Calculated work function and mean nearest-neighbour distance for films with (11-20) faces

The table contains 13 films with (11-20) faces together with their work function and mean nearest-neighbour distance, which were calculated with PBE in CP2K.

\begin{tabular}{lrrrr}
\hline
crystal & crystal structure & film & work function (eV) & mean nearest-neighbour distance (Å) \\
\hline
LaGaCu(11-20) & – & 8 Å, Cu at the surface & 3.28 & 2.6812 \\
SrAlGe(11-20) & P-6m2 & 10.8 Å & 3.79 & 2.8136 \\
Hf3Ta2W5C5(11-20) & – & 8 Å, Ta at the surface & 3.82 & 2.1113 \\
Ta3V2C5(11-20) & – & 8 Å, V at the surface & 3.99 & 2.0971 \\
NbN(11-20) & – & 9 Å, Nb at the surface & 3.99 & 2.1641 \\
Bi2Sb3(11-20) & – & 11 Å, Bi at the surface & 4.12 & 2.9282 \\
Al2Ni(11-20) & P-3m1 & 8.3 Å & 4.21 & 2.4278 \\
RhRu(11-20) & R-3m & 4.0 Å & 4.31 & 2.5382 \\
InAlN2(11-20) & R-3m & 7.6 Å & 4.43 & 2.0653 \\
WN(11-20) & WC type & 7.2 Å & 4.52 & 2.1340 \\
Sn2Sb3As5(11-20) & – & 10 Å, Sn at the surface & 4.56 & 2.7687 \\
AgAu(11-20) & R-3m & 7.3 Å & 4.60 & 2.8447 \\
IrRu(11-20) & WC type & 5.4 Å & 4.79 & 2.5783 \\
\hline
\end{tabular}

Across the table, the work function did not follow the mean nearest-neighbour distance in any clear way. With a mean nearest-neighbour distance of 2.8136 Å, SrAlGe(11-20) was almost level with AgAu(11-20), which had 2.8447 Å. The work function of the two, however, was 3.79 eV and 4.60 eV, a clear difference.